For 11 crystals of space group P-43m, the density, volume per atom and minimum optical phonon frequency were calculated with MACE-MPA-0 using MACE, and the results are gathered in the following table.

\begin{tabular}{lrrr}
\hline
crystal & density (g/cm³) & volume per atom (Å³) & min. optical phonon at Γ (cm⁻¹) \\
\hline
Ni4N & 7.97 & 10.36 & 115.67 \\
V4Fe7RhSi4 & 7.49 & 11.22 & 134.16 \\
Ga4AsN3 & 5.76 & 14.27 & 95.91 \\
GaIn3N4 & 6.55 & 14.90 & 115.51 \\
In4AsN3 & 6.40 & 18.68 & 81.47 \\
MgIn4P4O & 4.95 & 20.93 & -99.14 \\
Cu4ICl3 & 4.59 & 22.05 & 40.28 \\
TiInF4 & 2.96 & 22.30 & -54.14 \\
Ta3SiGe4 & 7.59 & 23.57 & -66.54 \\
GaIn3P4 & 4.43 & 25.20 & 69.90 \\
Si5Sn3 & 4.01 & 25.70 & 79.07 \\
\hline
\end{tabular}

Looking across the table, the density is mostly lower where the volume per atom is larger, even if this does not hold for every pair of crystals. The comparison between Ta3SiGe4 and Ga4AsN3 does not fit this picture. The volume per atom of Ta3SiGe4 is 23.57 Å³, larger than the 14.27 Å³ of Ga4AsN3, but the density of Ta3SiGe4 is higher, at 7.59 g/cm³ compared with 5.76 g/cm³. In Ta3SiGe4, the atoms take up more room than in Ga4AsN3, yet Ta3SiGe4 is the denser of the two. The explanation lies in the mean atomic mass, which amounts to 107.68 u in Ta3SiGe4 as against 49.48 u in Ga4AsN3. Taken as a group, the 4 crystals that contain nitrogen show a mean density of 6.67 g/cm³, compared with 5.15 g/cm³ for the others. Of all the crystals listed, Ni4N shows the highest density (7.97 g/cm³), while the lowest density belongs to TiInF4 (2.96 g/cm³). Imaginary phonon frequencies appear in the table as negative numbers. Their occurrence signals that the structure in this particular form is not stable.